Computed surface energy and minimum direct gap across films that contain oxygen

Using VASP with PBEsol, the surface energy and minimum direct gap were calculated for 18 films that contain oxygen, and the table below gives the values.

```
crystal           crystal structure    film  surface energy (J/m²)  minimum direct gap (eV)
GaInCu2O4(11-20)              P-3m1   6.3 Å                    0.8                      0.6
Ca2PtO4(100)                   Pbam  11.4 Å                    1.9                      0.6
ZnCdO2(11-20)                  P3m1   6.7 Å                    0.8                      0.9
SnO2(001)                     Fd-3m   6.7 Å                    0.9                      1.2
MgZn2O3(100)                 Cmc2_1  14.6 Å                    1.1                      1.7
MgZnO2(11-20)                   R3m   9.7 Å                    1.2                      2.0
Mg2ZnCdO4(110)                 P4mm   4.4 Å                    0.7                      2.0
MgO(110)                  rock salt  16.4 Å                    2.4                      2.2
Sc2BiBrO4(101)               P4/mmm  10.8 Å                    0.5                      2.7
Si2N2O(010)                  Cmc2_1   5.5 Å                    2.2                      2.8
TiSnO4(100)                   I-4m2   7.7 Å                    0.7                      3.1
Mg2ZnO3(001)                 I4/mmm  12.7 Å                    1.0                      3.1
MgHf2O5(001)                   Cmcm   5.2 Å                    1.9                      3.6
NaTaO3(11-20)                   R3c   5.5 Å                    1.0                      3.9
La2O3(0001)                   P-3m1   6.0 Å                    0.8                      4.1
ZrHfO4(100)                   I-4m2   4.0 Å                    0.9                      4.7
SiO2(101)                    rutile   4.5 Å                    1.1                      5.2
NaClO4(001)                    Cmcm  14.2 Å                    0.1                      5.9
```

No clear relation between surface energy and minimum direct gap appears in this table.